Using Quantum ESPRESSO, the minimum direct gaps of the 11 crystals that contain oxygen collected in this table were computed with PBEsol. As for the mean atomic mass, it is fixed by the formula and does not depend on the calculations.

```
crystal    structure  minimum direct gap (eV)  mean atomic mass (u)
GeSn3O8        P-4m2                      1.6                 46.40
BaZrCl2O2       P4mm                      1.8                 55.24
BaCaSn2O6       Amm2                      1.9                 51.08
WBi2O6          Aea2                      2.0                 77.53
ZrTi3O8         P2/m                      2.0                 30.23
BaSrTiO4        I4mm                      2.1                 48.12
ZrTi2SnO8       Pmm2                      2.4                 36.14
La4SiO8         C2/m                      2.7                 54.75
GeO2        P4_32_12                      3.4                 34.88
LiAlO2      P6_3/mmc                      3.9                 16.48
Sr2HfSnO6       P4/m                      4.0                 56.84
```

At the upper end of the range of minimum direct gap lies Sr2HfSnO6 with 4.0 eV, and at the lower end GeSn3O8 with 1.6 eV. For these entries, knowing the minimum direct gap does not allow the mean atomic mass to be judged in any clear way. On average, crystals that contain barium (3 of them) show a minimum direct gap of 1.9 eV, and the others one of 2.8 eV.